Calculated bulk modulus and longitudinal speed of sound of crystals that contain oxygen

The 13 crystals that contain oxygen in the table below were calculated with SevenNet-l3i5+D3(BJ) in SevenNet, and for each we give the bulk modulus and longitudinal speed of sound.

```
crystal,bulk modulus (GPa),longitudinal speed of sound (km/s)
ScAl2InO6 (R3),179.8,7.76
Mg2TiGeO6 (R3),174.8,8.11
YSc2AlO6 (P-6m2),165.4,7.63
Mg4ZnCdO6 (Pm),157.8,7.25
ScInO3 (R3m),150.9,6.51
KZr2AlO6 (Pmmm),149.5,7.13
LaY2AlO6 (R3),148.9,6.41
Y2ScInO6 (R3),148.6,6.54
ScZnInO4 (R3m),144.9,6.28
Y2HfTiO7 (Cm),112.2,5.60
La5ScO9 (R3),87.6,4.51
BaSrSO (R3m),57.2,4.55
Li2C2SN2O (Pm),22.3,4.67
```

Broadly, where the bulk modulus is higher, the longitudinal speed of sound is higher too. One departure concerns La5ScO9 and Li2C2SN2O. With 87.6 GPa, La5ScO9 has a higher bulk modulus than Li2C2SN2O with 22.3 GPa, but its longitudinal speed of sound is lower: 4.51 km/s compared with 4.67 km/s. At the top end of the longitudinal speed of sound values sits Mg2TiGeO6 with 8.11 km/s. At the bottom end is La5ScO9 with 4.51 km/s. The mean longitudinal speed of sound is 7.23 km/s among the 4 entries that contain aluminium and 6.00 km/s among those that do not.